# Films that contain carbon: work function and density of states near the Fermi level

Using CP2K with PBE, we computed the work function and density of states near the Fermi level of 15 films that contain carbon. The results are listed in the table. For the geometry, structures that had previously been relaxed with LDA were used.

| crystal | crystal structure | film | work function (eV) | DOS within 0.2 eV of the Fermi level (states/eV per atom) |
|---|---|---|---|---|
| WMoC2S2(010) | Cm | 3.7 Å | 5.221 | 0.51 |
| Si3Ge2C(100) | I-4m2 | 7.2 Å | 4.760 | 0.22 |
| Ta2NbC3(10-10) | P-3m1 | 5.4 Å | 4.354 | 0.35 |
| Nb2CN(10-10) | R-3m | 5.4 Å | 4.253 | 0.46 |
| WMo2C3(11-20) | P-6m2 | 8.6 Å | 4.238 | 0.40 |
| Ti5WC6(100) | C2/m | 19.2 Å | 4.051 | 0.25 |
| HfMoCN(11-20) | P3m1 | 7.4 Å | 3.883 | 0.53 |
| TaNbC2(11-20) | P-6m2 | 7.5 Å | 3.875 | 0.40 |
| TiTaNbC3(11-20) | P3m1 | 7.7 Å | 3.844 | 0.37 |
| TaNbWC3(110) | I4mm | 8.8 Å | 3.812 | 0.47 |
| Hf3TiC4(11-20) | R-3m | 8.0 Å | 3.712 | 0.40 |
| ZrHf2C3(001) | Immm | 14.6 Å | 3.582 | 0.30 |
| HfTiC2(11-20) | R-3m | 9.4 Å | 3.579 | 0.34 |
| HfC(110) | rock salt | 19.4 Å | 3.499 | 0.25 |
| TaNb2CN2(010) | Immm | 8.8 Å | 3.357 | 0.46 |

The work function ranged from 3.357 eV for TaNb2CN2(010) to 5.221 eV for WMoC2S2(010). I looked for a link between work function and density of states near the Fermi level but found none that was clear in these data. Splitting the table into the 3 crystals that contain molybdenum and the rest gave a mean work function of 4.447 eV for the first group and 3.890 eV for the second.